Results for crystals with the zinc-blende structure: elastic constant C12, shear modulus, elastic constant C11 and mean nearest-neighbour distance

Using VASP 6.6.1 with AM05, I calculated the elastic constant C12, shear modulus, elastic constant C11 and mean nearest-neighbour distance of 16 crystals with the zinc-blende structure, as listed below.

```
crystal  C12 (GPa)  shear modulus (GPa)  C11 (GPa)  mean nearest-neighbour distance (Å)
BeSe          51.3                 53.8      129.2                                 2.23
ZnSe          50.2                 29.3       87.2                                 2.45
InN          113.3                 53.8      171.1                                 2.16
CdSe          43.1                 16.2       61.8                                 2.65
SiC          138.0                185.3      388.0                                 1.89
BeS           62.8                 66.0      157.6                                 2.10
SnC           99.2                 86.6      210.2                                 2.18
ZnO          128.0                 40.5      167.0                                 1.98
GeSn          35.8                 30.7       80.6                                 2.66
GaSb          33.9                 30.8       78.4                                 2.65
BSb           61.5                 86.5      192.7                                 2.27
BAs           71.5                128.7      277.0                                 2.07
SiGe          51.4                 56.8      136.7                                 2.41
ZnS           60.9                 35.2      104.4                                 2.33
GaAs          46.8                 43.5      107.9                                 2.45
HgTe          33.4                 14.5       49.8                                 2.83
```

The lowest elastic constant C11 belonged to HgTe (49.8 GPa) and the highest elastic constant C11 to SiC (388.0 GPa). Crystals with a higher shear modulus mostly had a higher elastic constant C11 as well. One exception was BeSe: its shear modulus was higher than that of ZnO (53.8 GPa against 40.5 GPa), yet its elastic constant C11 was lower (129.2 GPa against 167.0 GPa). I found a further exception in BeS compared with InN. The shear modulus of BeS was higher (66.0 GPa vs. 53.8 GPa), but the elastic constant C11 of BeS was lower (157.6 GPa vs. 171.1 GPa). Down one group, the elastic constant C11 decreased at each step, as the series ZnO 167.0 GPa, ZnS 104.4 GPa, ZnSe 87.2 GPa showed.